Bulk modulus, volume per atom, elastic constant C44 and shear modulus for a set of crystals with the rock-salt structure

Below are calculated bulk modulus, volume per atom, elastic constant C44 and shear modulus for 11 crystals with the rock-salt structure. The calculations used PBEsol and ran in VASP 6.6.1.

```
crystal,bulk modulus (GPa),volume per atom (Å³),C44 (GPa),shear modulus (GPa)
CsH,10.25,30.68,5.4,8
KH,14.85,22.00,10.1,11
InS,68.06,21.77,16.1,15
LaBi,53.04,35.20,16.1,28
ZrSb,100.41,24.13,16.5,41
GdBi,56.12,31.16,18.3,31
GaP,99.18,16.50,19.1,32
CdSe,72.02,22.37,25.2,31
AlP,108.90,15.96,35.7,48
ZnS,99.97,15.82,53.7,50
BP,169.62,9.88,56.8,48
```

In most cases, the crystal with the higher bulk modulus also has the higher shear modulus. The tendency does not hold for AlP and ZnS. With 108.90 GPa against 99.97 GPa, AlP has the higher bulk modulus, but with 48 GPa against 50 GPa, its shear modulus is lower.

The bulk modulus drops steadily in the series BP 169.62 GPa, AlP 108.90 GPa, GaP 99.18 GPa. Each step replaces one element with the next one down the same group. The 3 crystals that contain phosphorus have a mean bulk modulus of 125.90 GPa. The others average 59.34 GPa. GaP and ZnS have nearly the same bulk modulus, 99.18 GPa and 99.97 GPa. Their shear modulus differs clearly, though: 32 GPa against 50 GPa.